Table of density, elastic constant C13, elastic constant C12 and elastic constant C33 for crystals that contain lead

This table covers 7 crystals that contain lead. The density, elastic constant C13, elastic constant C12 and elastic constant C33 shown for each were calculated with PET-OMAD-S, with UPET as the code.

| crystal | structure | density (g/cm³) | C13 (GPa) | C12 (GPa) | C33 (GPa) |
|---|---|---|---|---|---|
| Cs2PbI5Br | I4mm | 5.162 | 8.2 | 14.4 | 14 |
| CdPbSe2 | P3m1 | 6.035 | 30.7 | 28.8 | 60 |
| Ge11Pb3 | R3m | 6.362 | 32.2 | 33.1 | 93 |
| HgPbTe2 | R-3m | 9.174 | 36.4 | 39.1 | 63 |
| ZnPb2Te2S | P-3m1 | 7.869 | 36.5 | 39.8 | 85 |
| SiPb2C | P-4m2 | 7.999 | 50.0 | 32.5 | 86 |
| Zn2GePbO6 | R3 | 7.664 | 112.4 | 143.0 | 226 |

For the elastic constant C33, the range runs from 14 GPa for Cs2PbI5Br up to 226 GPa for Zn2GePbO6. Crystals with a higher elastic constant C33 tend to have a higher elastic constant C13 as well, though not in every case. For Ge11Pb3 against ZnPb2Te2S it works the other way: the higher elastic constant C33 belongs to Ge11Pb3 (93 GPa against 85 GPa), but the elastic constant C13 of Ge11Pb3 is lower (32.2 GPa against 36.5 GPa).